Carbon vacancies: outward shift of the neighbours and density of states near the Fermi level

This table gives outward shift of the neighbours and density of states near the Fermi level for 8 carbon vacancies. Calculations done in GPAW at the PBEsol level.

```
crystal	crystal structure	defect	mean outward shift of neighbours (Å)	DOS within 0.4 eV of the Fermi level (states/eV per atom)
Hf5NbC6	P-3m1	C vacancy (site 1 of 3), cell of 47 atoms	0.07	0.2
HfTa4C5	C2/m	C vacancy (next to 6 Ta), cell of 29 atoms	0.08	0.3
Si2Ge3C	Cm	C vacancy (next to 1 Ge and 3 Si), cell of 35 atoms	-0.18	0.1
Si3GeSn2C4	R3m	C vacancy (site 2 of 4), cell of 29 atoms	-0.02	0.2
ZrTa2C3	P-3m1	C vacancy (next to 6 Ta), cell of 23 atoms	0.05	0.3
Si2GeC	Pmm2	C vacancy (site 3 of 3), cell of 31 atoms	-0.22	0.2
Hf2TiC3	P-3m1	C vacancy (next to 6 Hf), cell of 23 atoms	0.06	0.2
WSiC2	P3m1	C vacancy (next to 4 Si), −0.5% biaxial strain in the (0001) plane, cell of 31 atoms	0.21	0.4
```

The C vacancy in WSiC2 has the largest outward shift of the neighbours in the table, 0.21 Å. The C vacancy in Si2GeC has the smallest, -0.22 Å. Trend: higher density of states near the Fermi level, larger outward shift of the neighbours. It holds for most rows, not all. One case that does not fit: the C vacancy in ZrTa2C3 against the C vacancy in Hf5NbC6. The density of states near the Fermi level of the C vacancy in ZrTa2C3 is higher (0.3 states/eV per atom against 0.2 states/eV per atom). Its outward shift of the neighbours is smaller (0.05 Å against 0.07 Å). Mean outward shift of the neighbours for the 3 crystals that contain germanium: -0.14 Å. For the rest: 0.09 Å.